Here, 10 zinc vacancies are listed with their outward shift of the neighbours, maximum shift of a host atom and defect formation energy. Each value was computed with PET-OMat-S in UPET.

| crystal | crystal structure | defect | mean outward shift of neighbours (Å) | max. shift of a host atom (Å) | defect formation energy (eV) |
|---|---|---|---|---|---|
| ScZnInO4 | R3m | Zn vacancy, cell of 48 atoms | 0.372 | 0.468 | 5.33 |
| InGaZnO4 | R3m | Zn vacancy, cell of 27 atoms | 0.182 | 0.207 | 5.77 |
| Mg3Zn2O5 | I4/mmm | Zn vacancy, cell of 49 atoms | 0.140 | 0.163 | 3.60 |
| Zn2Cd2TeSe2S | P3m1 | Zn vacancy (next to 3 S and 1 Se), cell of 31 atoms | 0.040 | 0.200 | 2.80 |
| ZnCd3S4 | P-43m | Zn vacancy, cell of 31 atoms | 0.013 | 0.045 | 4.29 |
| ZnCdSe2 | P-4m2 | Zn vacancy, +3% biaxial strain in the (001) plane, cell of 31 atoms | -0.066 | 0.109 | 3.16 |
| ZrZn2 | cubic Laves | Zn vacancy, cell of 23 atoms | -0.072 | 0.076 | 1.77 |
| MgZnSe2 | P3m1 | Zn vacancy, −0.8% biaxial strain in the (0001) plane, cell of 35 atoms | -0.088 | 0.259 | 3.27 |
| Zn2SeS | P3m1 | Zn vacancy (site 6 of 6), cell of 35 atoms | -0.146 | 0.158 | 2.88 |
| La2ZnNiSb4 | P-4m2 | Zn vacancy, cell of 31 atoms | -0.214 | 0.248 | -0.11 |

The Zn vacancy in InGaZnO4 has a defect formation energy of 5.77 eV. This is the highest defect formation energy in the table. The Zn vacancy in La2ZnNiSb4 has the lowest defect formation energy, at -0.11 eV. Crystals with a higher defect formation energy tend to have a larger outward shift of the neighbours as well. This is a general trend and not a strict rule. One exception can be seen when the Zn vacancy in MgZnSe2 is compared with the Zn vacancy in Zn2Cd2TeSe2S. The Zn vacancy in MgZnSe2 has the higher defect formation energy, 3.27 eV against 2.80 eV. But its outward shift of the neighbours is smaller, -0.088 Å against 0.040 Å. Likewise, the Zn vacancy in Zn2SeS and the Zn vacancy in ZrZn2 go against the tendency. The defect formation energy is higher for the Zn vacancy in Zn2SeS (2.88 eV) than for the Zn vacancy in ZrZn2 (1.77 eV). The outward shift of the neighbours of the Zn vacancy in Zn2SeS (-0.146 Å) is nevertheless smaller than that of the Zn vacancy in ZrZn2 (-0.072 Å). A mean defect formation energy of 4.90 eV is found for the 3 crystals that contain oxygen. The remaining crystals give a mean of 2.58 eV.

All defects here carry no charge. The energies refer to atoms exchanged with the pure elements.